## Crystals of the Cu3Au type compared by density of states near the Fermi level, mean nearest-neighbour distance and Fermi velocity

Values of density of states near the Fermi level, mean nearest-neighbour distance and Fermi velocity were computed with PBE+SOC in VASP 6.6.1 for 9 crystals of the Cu3Au type. They are listed below. The column of mean atomic mass is derived from the formula of each crystal rather than calculated.

| crystal | DOS within 0.2 eV of the Fermi level (states/eV per atom) | mean atomic mass (u) | mean nearest-neighbour distance (Å) | mean Fermi velocity (×10⁵ m/s) |
|---|---|---|---|---|
| InCu3 | 0.294 | 76.4 | 2.7332 | 11.41 |
| InAu3 | 0.325 | 176.4 | 2.9848 | 11.39 |
| Al3Ni | 0.483 | 34.9 | 2.7200 | 6.96 |
| NbRh3 | 0.602 | 100.4 | 2.7547 | 4.98 |
| AgW3 | 0.608 | 164.8 | 2.8298 | 5.57 |
| AgMo3 | 0.642 | 98.9 | 2.8229 | 6.04 |
| HfRh3 | 0.908 | 121.8 | 2.7845 | 4.13 |
| TiRh3 | 0.921 | 89.1 | 2.7189 | 3.96 |
| Ta3Ag | 1.210 | 162.7 | 2.9410 | 3.48 |

- The largest mean nearest-neighbour distance in the table is that of InAu3, 2.9848 Å, and the smallest is that of TiRh3, 2.7189 Å.
- The mean nearest-neighbour distance and the mean atomic mass tend to increase together: crystals with a larger mean nearest-neighbour distance mostly have a higher mean atomic mass.
- This does not hold for InCu3 and TiRh3: InCu3 has the larger mean nearest-neighbour distance of the two, 2.7332 Å compared with 2.7189 Å, while its mean atomic mass of 76.4 u is lower than the 89.1 u of TiRh3.
- The mean nearest-neighbour distance of AgW3 is 2.8298 Å and that of AgMo3 is 2.8229 Å, almost equal. Their mean atomic masses differ clearly, 164.8 u against 98.9 u.